**Crystals of space group R3m: band gap, mean nearest-neighbour distance and density**

This table covers 17 crystals of space group R3m. For each, it gives the band gap, mean nearest-neighbour distance and density. We calculated them with r2SCAN in VASP 6.6.1.

```
crystal     band gap (eV)  mean nearest-neighbour distance (Å)  density (g/cm³)
In7As5P2              0.3                               2.6058             5.31
ZrPbPI                0.0                               2.8041             6.35
LiInTe2               0.4                               2.7337             4.73
LaY                   0.0                               3.6143             5.37
GaIn3P4               0.9                               2.4789             4.59
Al3Ga2Sb5             0.9                               2.6658             4.70
Si6SnC7               1.0                               1.8930             3.97
Al2GaIn2P5            1.6                               2.3957             3.76
Nb5Ge2SnC2            0.0                               2.3017             6.93
AlAgSe2               0.0                               2.4140             4.85
TiVSi                 0.0                               2.4279             4.50
Hf6GeSnC6             0.0                               2.1831             9.30
ZrMoSiC               0.0                               2.3024             6.49
LuScO3                3.4                               2.0897             6.72
GaSbAsP               0.3                               2.4916             4.31
InTlP2                0.0                               2.5718             5.94
MgRuP2                0.0                               2.3032             3.80
```

The mean nearest-neighbour distance ranges from 1.8930 Å for Si6SnC7 to 3.6143 Å for LaY. Knowing the mean nearest-neighbour distance of a crystal here says little about its band gap.